# Maximum atomic spin moment and density of states near the Fermi level for a set of point defects in crystals that contain cobalt

In SIESTA 5.4.2, we ran PBEsol calculations on 8 point defects in crystals that contain cobalt. The table holds the resulting maximum atomic spin moment and density of states near the Fermi level. Note the two steps: the structures were relaxed with r2SCAN, and the properties were calculated afterwards with a different method.

| crystal | crystal structure | defect | max. spin moment of an atom (μB) | DOS within 0.4 eV of the Fermi level (states/eV per atom) |
|---|---|---|---|---|
| Co7Rh3 | P3m1 | 14.3% Fe | 2.525 | 1.3 |
| Co | fcc | Sb-doped, cell of 27 atoms | 1.666 | 1.1 |
| Co2B | I4/mcm | 25% P | 0.881 | 1.1 |
| Co4SiGe | Pmc2_1 | Co-on-Si antisite, cell of 24 atoms | 1.770 | 1.0 |
| Co9Ge4B2 | I-42m | H interstitial, cell of 31 atoms | 0.377 | 0.9 |
| NbAlCo2 | Heusler | Co-on-Nb antisite, cell of 32 atoms | 1.617 | 0.7 |
| TaAlCo2 | Heusler | W-doped, cell of 32 atoms | 0.996 | 0.6 |
| CoPdO2 | R-3m | Fe-doped, cell of 28 atoms | 3.295 | 0.5 |

The density of states near the Fermi level ranges from 0.5 states/eV per atom for Fe-doped CoPdO2 to 1.3 states/eV per atom for Co7Rh3 with 14.3% Fe. In this table, the density of states near the Fermi level and the maximum atomic spin moment show no clear relation.